We calculated the minimum direct gap and effective electron mass of 14 crystals that contain tin. The method was LDA, and the program was GPAW. The results are in the table. Before these calculations, the structures were relaxed with r2SCAN+rVV10.

| crystal | structure | minimum direct gap (eV) | electron mass (mₑ) |
|---|---|---|---|
| GeSnBi4Te8 | C2/m | 0.538 | 0.126 |
| Sn4Se3S | Pm | 0.862 | 0.211 |
| Sn4TeSeS2 | Pm | 0.766 | 0.278 |
| GeSnSe2 | Pm | 0.834 | 0.306 |
| CdSn5S6 | Pm | 0.724 | 0.363 |
| GeSnS4 | P-3m1 | 0.941 | 0.377 |
| SnPBr | P3m1 | 1.030 | 0.387 |
| SnICl | Pnma | 2.302 | 0.430 |
| HfPt2SnS8 | P2/m | 1.053 | 0.444 |
| SrSnBr4 | P4/nmm | 2.677 | 0.519 |
| SnPb3O6 | R3 | 2.090 | 0.784 |
| MgSnP2S6 | C2 | 2.058 | 0.831 |
| Ge3SnO6 | R3 | 3.137 | 1.169 |
| Si3SnO6 | R3 | 1.778 | 1.277 |

A larger minimum direct gap generally went with a larger effective electron mass. This was a tendency, not a strict rule. An exception appeared with SrSnBr4. Its minimum direct gap of 2.677 eV exceeded the 1.778 eV of Si3SnO6. Its effective electron mass of 0.519 mₑ was nonetheless smaller than that of Si3SnO6, which was 1.277 mₑ. The 3 crystals that contain oxygen had a mean effective electron mass of 1.077 mₑ. The others averaged 0.388 mₑ. The effective electron mass ranged from 0.126 mₑ for GeSnBi4Te8 to 1.277 mₑ for Si3SnO6.